The values in this table are calculated formation energy, mean nearest-neighbour distance and density for 11 crystals that contain arsenic, obtained with PBEsol as implemented in VASP. The mean atomic mass is not a calculated result but follows from the formula.

```
crystal               formation energy (eV/atom)  mean nearest-neighbour distance (Å)  mean atomic mass (u)  density (g/cm³)
HgBiAs (R3m)                              0.0809                               2.8785                 161.5            9.830
Ga2In4As5N (C2)                          -0.1290                               2.3687                  82.3            5.755
GaIn6As2P5 (I4mm)                        -0.0188                               2.6418                  76.0            6.117
Zr4As4C (I4/mmm)                         -0.3639                               2.5049                  75.2            4.843
Mo2As3P (Cm)                             -0.3854                               2.4725                  74.6            7.756
GaIn3As2N2 (P3m1)                         0.0217                               2.2640                  74.0            6.141
AlGa4SbAs4 (R3m)                         -0.2766                               2.4694                  72.7            5.051
Zn3Ge2As2O2 (I4/mmm)                     -0.3674                               2.3339                  58.1            6.282
Al3As2P (P6_3mc)                         -0.4681                               2.4136                  43.6            3.282
CaSiAsP (I2_12_12_1)                     -0.6200                               2.4252                  43.5            3.252
K3As5O9 (P31m)                           -1.4667                               1.9136                  37.4            3.110
```

Where the formation energy is higher, the mean atomic mass is mostly higher too. GaIn3As2N2 departs from this pattern relative to Ga2In4As5N. Its formation energy is higher, 0.0217 eV/atom against -0.1290 eV/atom, while its mean atomic mass is lower, 74.0 u against 82.3 u.

Of all entries, HgBiAs has the highest formation energy (0.0809 eV/atom) and K3As5O9 the lowest (-1.4667 eV/atom). Splitting the table gives a mean formation energy of -0.0420 eV/atom for the 3 crystals that contain indium and -0.4834 eV/atom for all others.